### The band gaps of crystals of space group Cc, calculated

For 21 crystals of space group Cc, the table shows band gaps. These are results of mBJ calculations run in VASP. Crystal structures were relaxed with PBE before these calculations. The column of mean atomic mass needs no calculation, only the formula. Not all of these crystals need be possible to make. Some of them exist only on paper, and calculations like these cannot tell which.

```json
[
  {"crystal": "GaCuTeSe", "band gap (eV)": 0.8, "mean atomic mass (u)": 85.0},
  {"crystal": "YInTe3", "band gap (eV)": 1.0, "mean atomic mass (u)": 117.3},
  {"crystal": "In4AsP3", "band gap (eV)": 1.1, "mean atomic mass (u)": 78.4},
  {"crystal": "Al2GaSb3", "band gap (eV)": 1.4, "mean atomic mass (u)": 81.5},
  {"crystal": "AgHgAsS3", "band gap (eV)": 1.8, "mean atomic mass (u)": 79.9},
  {"crystal": "ZrSi2N4", "band gap (eV)": 2.6, "mean atomic mass (u)": 29.1},
  {"crystal": "SiC2N4", "band gap (eV)": 2.7, "mean atomic mass (u)": 15.4},
  {"crystal": "TiWO5", "band gap (eV)": 2.9, "mean atomic mass (u)": 44.5},
  {"crystal": "TiSiN2O", "band gap (eV)": 3.0, "mean atomic mass (u)": 24.0},
  {"crystal": "NbSbO5", "band gap (eV)": 3.2, "mean atomic mass (u)": 42.1},
  {"crystal": "TaSbO5", "band gap (eV)": 3.2, "mean atomic mass (u)": 54.7},
  {"crystal": "Na2In2GeS6", "band gap (eV)": 3.5, "mean atomic mass (u)": 49.1},
  {"crystal": "Ge2SiN4", "band gap (eV)": 3.5, "mean atomic mass (u)": 32.8},
  {"crystal": "SiSnN2O", "band gap (eV)": 3.5, "mean atomic mass (u)": 38.2},
  {"crystal": "Si3Ge3N8", "band gap (eV)": 4.3, "mean atomic mass (u)": 29.6},
  {"crystal": "SiGeN2O", "band gap (eV)": 5.3, "mean atomic mass (u)": 28.9},
  {"crystal": "GeCO4", "band gap (eV)": 5.8, "mean atomic mass (u)": 24.8},
  {"crystal": "GeO2", "band gap (eV)": 6.0, "mean atomic mass (u)": 34.9},
  {"crystal": "InP3O9", "band gap (eV)": 6.8, "mean atomic mass (u)": 27.1},
  {"crystal": "SiCO4", "band gap (eV)": 7.8, "mean atomic mass (u)": 17.3},
  {"crystal": "AlP3O9", "band gap (eV)": 7.9, "mean atomic mass (u)": 20.3}
]
```

On the whole, the mean atomic mass is lower where the band gap is larger. One exception: GeO2 has a larger band gap than SiC2N4, 6.0 eV against 2.7 eV, but a higher mean atomic mass, 34.9 u against 15.4 u. Mean band gap: 5.0 eV for the 11 crystals that contain oxygen, 2.3 eV for the rest. At the top of the range in band gap stands AlP3O9, with 7.9 eV. At the bottom stands GaCuTeSe, with 0.8 eV.